This table holds calculated Young's modulus and birefringence for 14 crystals that contain niobium. The calculations used PBEsol as implemented in VASP.

```json
[
  {"crystal": "Rb3NbO8", "structure": "I-42m", "Young's modulus (GPa)": 38, "birefringence, extraordinary less ordinary index": -0.0056},
  {"crystal": "Na3NbS4", "structure": "P-43m", "Young's modulus (GPa)": 8, "birefringence, extraordinary less ordinary index": 0.0000},
  {"crystal": "Li2TaNbO6", "structure": "R-3", "Young's modulus (GPa)": 244, "birefringence, extraordinary less ordinary index": 0.1103},
  {"crystal": "BaSrNbAlO6", "structure": "F-43m", "Young's modulus (GPa)": 272, "birefringence, extraordinary less ordinary index": 0.0000},
  {"crystal": "NbRuAs", "structure": "half-Heusler", "Young's modulus (GPa)": 192, "birefringence, extraordinary less ordinary index": 0.0000},
  {"crystal": "Nb4Fe3RuSb4", "structure": "P-43m", "Young's modulus (GPa)": 213, "birefringence, extraordinary less ordinary index": 0.0000},
  {"crystal": "LuNbSi2O8", "structure": "I-4m2", "Young's modulus (GPa)": 267, "birefringence, extraordinary less ordinary index": 0.0870},
  {"crystal": "ScNbSiGeO8", "structure": "I-4m2", "Young's modulus (GPa)": 245, "birefringence, extraordinary less ordinary index": 0.0762},
  {"crystal": "ScNbGe2O8", "structure": "I-4m2", "Young's modulus (GPa)": 225, "birefringence, extraordinary less ordinary index": 0.1288},
  {"crystal": "LaNbGe2O8", "structure": "I-4m2", "Young's modulus (GPa)": 169, "birefringence, extraordinary less ordinary index": 0.1261},
  {"crystal": "NbVBi2O8", "structure": "I-4m2", "Young's modulus (GPa)": 94, "birefringence, extraordinary less ordinary index": 0.3026},
  {"crystal": "Ba2NbAlO6", "structure": "Fm-3m", "Young's modulus (GPa)": 261, "birefringence, extraordinary less ordinary index": 0.0000},
  {"crystal": "NbFeAs", "structure": "half-Heusler", "Young's modulus (GPa)": 266, "birefringence, extraordinary less ordinary index": 0.0000},
  {"crystal": "NaNbO3", "structure": "R3c", "Young's modulus (GPa)": 140, "birefringence, extraordinary less ordinary index": -0.0647}
]
```

The highest Young's modulus belongs to BaSrNbAlO6, at 272 GPa. The lowest Young's modulus belongs to Na3NbS4, at 8 GPa. In this set, the Young's modulus is no guide to the birefringence.